### Mean nearest-neighbour distance and density of crystals of space group C2/m

We calculated the mean nearest-neighbour distance and density of 16 crystals of space group C2/m with CHGNet 0.3.0, using the chgnet package, and collected the results in the table.

| crystal | mean nearest-neighbour distance (Å) | density (g/cm³) |
|---|---|---|
| Ni2Cu2Ru | 2.493 | 9.63 |
| Gd2O3 | 2.285 | 8.13 |
| TaNb3O8 | 2.034 | 6.70 |
| Ti4CrMoN6 | 2.095 | 6.12 |
| SiGe3O8 | 1.842 | 5.57 |
| Cd2As2O7 | 1.819 | 5.08 |
| TiO | 2.032 | 4.82 |
| Ge6SeS5 | 2.538 | 4.47 |
| Mn4ZnO8 | 1.988 | 4.44 |
| Sc3AlN4 | 2.147 | 4.22 |
| ScAlN2 | 2.103 | 4.13 |
| MgZnSiO4 | 1.788 | 3.96 |
| Al3Cu | 2.629 | 3.96 |
| Y2Si2O7 | 1.758 | 3.89 |
| Na2MnO3 | 2.075 | 3.77 |
| Na2CrFeF6 | 2.136 | 3.57 |

The highest density in the table belongs to Ni2Cu2Ru (9.63 g/cm³), the lowest to Na2CrFeF6 (3.57 g/cm³). Sorting by density does not sort the crystals by mean nearest-neighbour distance in any clear way, so the two seem unrelated in this table.